Set out below are the mean nearest-neighbour distance and surface energy of 9 films that contain rhodium. Every value was calculated with UPET, using PET-OMat-S.

```
crystal       crystal structure    film  mean nearest-neighbour distance (Å)  surface energy (J/m²)
RhPb(10-10)              P6/mmm  18.0 Å                                 2.79                    0.8
Pt2Rh(0001)           CdI2 type   6.8 Å                                 2.74                    1.4
CdRh2Sn(110)            Heusler   9.0 Å                                 2.74                    0.9
RhIr3(010)                 C2/m   8.1 Å                                 2.62                    2.7
YRh2Ge2(100)             I4/mmm   6.1 Å                                 2.56                    1.5
FeRh(110)             CsCl type   6.3 Å                                 2.56                    1.9
RhRu2(001)                 Cmcm   4.3 Å                                 2.53                    2.4
CoRh(10-10)                R-3m   6.1 Å                                 2.49                    2.2
Co2Rh(11-20)          CdI2 type   5.2 Å                                 2.43                    2.4
```

In most cases, the crystal with the higher surface energy of a given pair is the one with the smaller mean nearest-neighbour distance. Compare RhIr3(010) with CoRh(10-10). With 2.7 J/m² against 2.2 J/m², RhIr3(010) has a higher surface energy, yet its mean nearest-neighbour distance of 2.62 Å is larger than the 2.49 Å of CoRh(10-10). Of the crystals in the table, RhPb(10-10) has the largest mean nearest-neighbour distance, at 2.79 Å, and Co2Rh(11-20) the smallest, at 2.43 Å.